### Computed formation energy and mean nearest-neighbour distance for crystals that contain silicon

The following table holds formation energy and mean nearest-neighbour distance of 11 crystals that contain silicon, as computed with PET-OMat-S in UPET.

```
crystal	structure	formation energy (eV/atom)	mean nearest-neighbour distance (Å)
TaSi2C3	Cm	0.537	1.8051
SiGe5Sn2	P3m1	0.076	2.5382
CuPdSiGe3	R3m	-0.017	2.4999
NbSiCN	R3m	-0.202	2.0632
Co2NiSi3	P4/mmm	-0.372	2.4122
Co2SiGe	P2_1	-0.384	2.3373
CoNi2Si6	P-3m1	-0.407	2.3144
ZrTi2MoSi4	Pmm2	-0.425	2.5855
Co2Ni2Si3Ge	Pm	-0.435	2.2941
Ir3RuSi8	C2/m	-0.455	2.4619
Hf3SiN4	Pm-3m	-1.208	2.2592
```

Among these crystals, ZrTi2MoSi4 shows the largest mean nearest-neighbour distance (2.5855 Å), while TaSi2C3 shows the smallest (1.8051 Å). For this set, knowing the formation energy tells us little about the mean nearest-neighbour distance.

These results do not settle whether all the crystals can be made. A few of them exist only on paper.